Table of shear modulus and elastic constant C11 for 15 crystals that contain nitrogen. The calculations were done in UPET 0.3.1 with PET-OMat-S.

```
crystal     structure  shear modulus (GPa)  C11 (GPa)
Hf3SiN4         Pm-3m                 92.7        463
Mn2Co2N        P4/mmm                 69.2        220
AlN          wurtzite                123.1        376
ZrHfMoN3         P3m1                 89.7        337
Al3B3PN5         P3m1                 92.6        321
HfTaNb2N4       P-6m2                162.3        537
Hf3VN4          Pm-3m                144.9        543
Ga5C3N         P6_3mc                 91.8        285
TaMo5N6         P-6m2                148.4        554
GdYN2           P-6m2                 43.5        162
HgSiPN           P3m1                 32.4        134
Zr2NCl          P-6m2                 80.3        256
Zr3Hf3C2N2        R-3                102.9        322
ZrHfN2            R3m                 74.2        291
Zr2Ti2VN5         R3m                138.9        415
```

On the whole, crystals with a higher shear modulus also have a higher elastic constant C11, though not every pair follows this. Not every pair follows it. For AlN the shear modulus is 123.1 GPa and for Hf3SiN4 it is 92.7 GPa, but the elastic constant C11 of AlN (376 GPa) is lower than that of Hf3SiN4 (463 GPa). Hf3SiN4 and Ga5C3N sit side by side in shear modulus, at 92.7 GPa and 91.8 GPa, but come apart in elastic constant C11, at 463 GPa and 285 GPa. The elastic constant C11 runs from 134 GPa for HgSiPN up to 554 GPa for TaMo5N6.